# Calculated maximum atomic spin moment and degree of spin polarisation near the Fermi level of crystals that contain nickel

The table lists the maximum atomic spin moment and degree of spin polarisation near the Fermi level of 12 crystals that contain nickel, as calculated with revPBE in VASP 6.6.1. All crystal structures had first been relaxed with PBE before the values were calculated. The column of mean atomic masses is taken from the formulas and does not stem from the calculations.

| crystal | mean atomic mass (u) | max. spin moment of an atom (μB) | degree of spin polarisation (%) |
|---|---|---|---|
| Ni2Pd (P-3m1) | 74.60 | 0.751 | 77.3 |
| FeNi (C2/m) | 57.27 | 2.633 | 65.9 |
| FeNi3 (Cu3Au type) | 57.98 | 2.920 | 61.0 |
| NiPt (P4/mmm) | 126.89 | 0.770 | 58.8 |
| Fe2CoNiB2 (Fmm2) | 41.82 | 1.973 | 38.4 |
| Fe2NiPtB2 (Fmm2) | 64.51 | 2.207 | 31.8 |
| Fe2NiPdB2 (Fmm2) | 49.74 | 2.167 | 30.9 |
| Fe2NiRuB2 (Fmm2) | 48.85 | 2.125 | 29.2 |
| CoNiB (Fmmm) | 42.81 | 0.756 | 26.9 |
| Al4CoNi2Pt (I4/mmm) | 59.92 | 0.875 | 20.2 |
| MnFe2NiB2 (Fmm2) | 41.16 | 2.329 | 7.8 |
| Ba2MnNiO6 (P4/mmm) | 48.43 | 2.447 | 1.8 |

- The largest maximum atomic spin moment in the table is found for FeNi3 (2.920 μB), the smallest for Ni2Pd (0.751 μB).
- No clear relation between the maximum atomic spin moment and the mean atomic mass is apparent in this table.
- A close match in the maximum atomic spin moment is found between NiPt and CoNiB (0.770 μB and 0.756 μB). Their mean atomic masses, 126.89 u and 42.81 u, are clearly apart.